## Calculated values of band gaps for crystals that contain gallium

We calculate the band gaps of 6 crystals that contain gallium with revTPSS in VASP 6.6.1, and the table below gives the results. A relaxation with PBEsol provides the crystal structures for these calculations. The formula alone gives the mean atomic mass, so this column is not a calculated result.

```
crystal	structure	mean atomic mass (u)	band gap (eV)
Al2GaBi3	P3m1	125.10	0.000
Al2GaSb3	P3m1	81.49	0.659
Ga2InAs3	Cmc2_1	79.84	0.387
Ga3SbAsP	P3m1	72.80	0.000
Al2GaAs3	P3m1	58.08	1.300
Al2GaP3	P3m1	36.10	1.515
```

The series Al2GaP3 1.515 eV, Al2GaAs3 1.300 eV, Al2GaSb3 0.659 eV, Al2GaBi3 0.000 eV replaces one element by the next one down the group, and each step lowers the band gap. Crystals with a higher mean atomic mass mostly have a smaller band gap. The tendency does not hold for Al2GaSb3 and Ga3SbAsP. Although Al2GaSb3 has the higher mean atomic mass of the two, 81.49 u against 72.80 u, its band gap of 0.659 eV is larger than the 0.000 eV of Ga3SbAsP.